## Volume per atom and density for a set of crystals of space group C2 that contain oxygen

LAMMPS 22 Jul 2025 calculations with rigid-ion Morse gave the volume per atom and density of the 11 crystals of space group C2 that contain oxygen in the table. Unlike the other columns, the mean atomic mass is fixed by the formula alone.

```
crystal      volume per atom (Å³)  density (g/cm³)  mean atomic mass (u)
SiO2                         17.9            1.863                  20.0
ZrSiO4                       24.3            2.084                  30.6
Ti3GeO8                      22.6            2.104                  28.7
TiSi2O6                      14.4            2.570                  22.2
SnSiO4                       19.9            2.936                  35.1
MgZn3Si4O12                  11.1            3.929                  26.2
ZnSi2GeO7                    10.4            4.438                  27.8
Mg3Zn5O8                     12.3            4.446                  33.0
MgGe3O7                      11.3            4.713                  32.2
MgZn2O3                      11.8            4.759                  33.8
TiSn2O6                      12.6            5.587                  42.4
```

- On the whole, the mean atomic mass is higher for crystals whose density is higher.
- The tendency fails for MgZn3Si4O12 compared with ZrSiO4. Its density is higher (3.929 g/cm³ against 2.084 g/cm³), but its mean atomic mass is lower (26.2 u against 30.6 u).
- Although its atoms are heavier, ZrSiO4 is less dense than MgZn3Si4O12. The reason is the volume per atom, 24.3 Å³ for ZrSiO4 against 11.1 Å³ for MgZn3Si4O12, since density is mean atomic mass over volume per atom.
- MgGe3O7 is another exception: its density is higher than that of SnSiO4 (4.713 g/cm³ against 2.936 g/cm³), yet its mean atomic mass, 32.2 u, is lower than the 35.1 u of SnSiO4.
- Density is mean atomic mass divided by volume per atom. For SnSiO4 the heavier atoms are outweighed by a larger volume, 19.9 Å³ compared with 11.3 Å³ for MgGe3O7, so SnSiO4 is less dense.
- If the table is split, the 4 crystals that contain magnesium come to a mean density of 4.462 g/cm³, the rest to 3.083 g/cm³.
- The highest density belongs to TiSn2O6, at 5.587 g/cm³, and the lowest density to SiO2, at 1.863 g/cm³.